# Crystals that contain nickel and their calculated volume per atom and density

The following table contains volume per atom and density for 11 crystals that contain nickel. The values were calculated with VASP at the PBE level. The column of mean atomic masses is taken from the formulas and does not stem from the calculations.

```
crystal     structure  volume per atom (Å³)  density (g/cm³)  mean atomic mass (u)
Al3NiSn        P4/mmm                  18.9              4.5                    52
Al5Ni            Cmmm                  15.0              3.6                    32
Ni2HgP2        I4/mmm                  14.7              8.6                    76
NiRu2     cubic Laves                  14.5             10.0                    87
Ni3Si           P-6m2                  13.9              6.1                    51
CoNi3Si8        Pm-3m                  13.2              4.8                    38
Ni3Si           Im-3m                  12.7              6.7                    51
Al4CoNi3       P4/mmm                  12.0              5.9                    43
ZnNi2O5          P3m1                  11.7              4.7                    33
AlNi3        P6_3/mmc                  11.3              7.4                    51
Ni2C           rutile                   9.7              7.4                    43
```

Crystals with a higher mean atomic mass tend to have a higher density as well. This tendency is not followed by Al3NiSn and Ni2C. Although Al3NiSn has the higher mean atomic mass (52 u against 43 u), its density is lower (4.5 g/cm³ against 7.4 g/cm³). That Al3NiSn is less dense than Ni2C in spite of its heavier atoms is due to the space those atoms occupy. The volume per atom is 18.9 Å³, compared with 9.7 Å³ for Ni2C, and since density is the mean atomic mass divided by the volume per atom, this is sufficient to make Al3NiSn the less dense crystal. The density ranges from 3.6 g/cm³ for Al5Ni to 10.0 g/cm³ for NiRu2.